Each row holds one of 8 crystals that contain oxygen, together with its transverse speed of sound, shear modulus, bulk modulus and mean nearest-neighbour distance. The values come from PBE calculations run in SIESTA.

| crystal | transverse speed of sound (km/s) | shear modulus (GPa) | bulk modulus (GPa) | mean nearest-neighbour distance (Å) |
|---|---|---|---|---|
| KTaO3 (cubic perovskite) | 4.3 | 124.07 | 187.36 | 2.18 |
| ZrO2 (fluorite) | 4.3 | 109.87 | 242.01 | 2.22 |
| Mg2SiSnO6 (R3) | 4.4 | 89.36 | 147.94 | 1.91 |
| GaCuO2 (P6_3/mmc) | 3.0 | 53.35 | 151.03 | 1.91 |
| LaOF (half-Heusler) | 2.9 | 51.87 | 120.31 | 2.50 |
| ZrHfCd2O6 (R3) | 2.4 | 41.99 | 136.85 | 2.13 |
| MgZnO2 (Cm) | 3.2 | 41.08 | 123.18 | 2.00 |
| Ti2SnPbO6 (R-3) | 2.5 | 34.48 | 91.97 | 2.01 |

The highest transverse speed of sound in the table belongs to Mg2SiSnO6, at 4.4 km/s, and the lowest to ZrHfCd2O6, at 2.4 km/s. As a tendency, shear modulus and transverse speed of sound rise together. Entries with a higher shear modulus generally show a higher transverse speed of sound. One exception is LaOF: its shear modulus is higher than that of MgZnO2 (51.87 GPa against 41.08 GPa), yet its transverse speed of sound is lower, at 2.9 km/s against 3.2 km/s.